Effective electron mass and band gap for a set of crystals that contain hydrogen

This table contains effective electron mass and band gap of 13 crystals that contain hydrogen. The values come from r2SCAN calculations run in VASP. The mean atomic mass is not a calculated result. It follows from the chemical formula.

\begin{tabular}{lrrrr}
\hline
crystal & structure & mean atomic mass (u) & electron mass (mₑ) & band gap (eV) \\
\hline
Lu2H2C & I-4m2 & 72.79 & 1.490 & 0.7 \\
BaAsH & R3m & 71.09 & 0.423 & 1.0 \\
BaPH & R3m & 56.44 & 0.447 & 1.1 \\
AgHF2 & R-3m & 36.72 & 0.562 & 1.9 \\
BaHI & P4/nmm & 88.41 & 0.488 & 3.2 \\
ZrTeH2O6 & R-3 & 31.68 & 1.029 & 3.4 \\
Zn2PHO5 & P-1 & 26.97 & 0.424 & 4.0 \\
NaHSeO4 & P2\_1/c & 23.85 & 0.631 & 4.4 \\
ZnBe2H6 & C222 & 9.94 & 0.553 & 5.7 \\
MgB2H8 & P4\_2nm & 4.91 & 0.600 & 5.8 \\
KBH4 & F-43m & 8.99 & 0.649 & 6.6 \\
CsHF2 & I4/mcm & 42.98 & 0.512 & 7.3 \\
KHF2 & I4/mcm & 19.53 & 0.573 & 8.0 \\
\hline
\end{tabular}

Of all entries, KHF2 shows the largest band gap (8.0 eV) and Lu2H2C the smallest (0.7 eV). A higher mean atomic mass mostly goes with a smaller band gap in this table. Compared with NaHSeO4, CsHF2 has a higher mean atomic mass (42.98 u against 23.85 u) but a larger band gap (7.3 eV against 4.4 eV), contrary to the tendency. The 3 crystals that contain barium have a mean band gap of 1.8 eV. For the others the mean is 4.8 eV.